The gap between filled and empty levels and maximum atomic spin moment in this table belong to 7 point defects in crystals that contain thallium and result from calculations with HSE06@PBE in GPAW 26.7.0. A separate PBE relaxation fixed the crystal structures before this step.

```
crystal      crystal structure                                     defect  gap between filled and empty levels (eV)  max. spin moment of an atom (μB)
Cs2Tl2Cl3F3                R3m                 Si-doped, cell of 30 atoms                                     1.147                              0.26
CsTlICl                   P4mm                                   12.5% Se                                     0.846                              0.19
TlBiF4                    P2_1  F vacancy (site 2 of 4), cell of 23 atoms                                     1.780                              0.30
CsTlSnF6                  P3m1           F interstitial, cell of 28 atoms                                     1.358                              0.29
InTlP2S7                    C2                                     25% Ge                                     1.430                              0.25
Tl2SnAs2S6                 P-3         S-on-Tl antisite, cell of 33 atoms                                     0.970                              0.24
AlTlF4                  I4/mcm                 Ge-doped, cell of 24 atoms                                     1.376                              0.30
```

The gap between filled and empty levels ranges from 0.846 eV for CsTlICl with 12.5% Se up to 1.780 eV for the F vacancy in TlBiF4. As the maximum atomic spin moment rises, the gap between filled and empty levels tends to rise too. The F interstitial in CsTlSnF6 and InTlP2S7 with 25% Ge go against the tendency. The maximum atomic spin moment of the F interstitial in CsTlSnF6 is larger (0.29 μB, compared with 0.25 μB), and still its gap between filled and empty levels is smaller: 1.358 eV compared with 1.430 eV. If you average the gap between filled and empty levels over the 4 crystals that contain fluorine, you get 1.415 eV. For the remaining crystals you get 1.082 eV.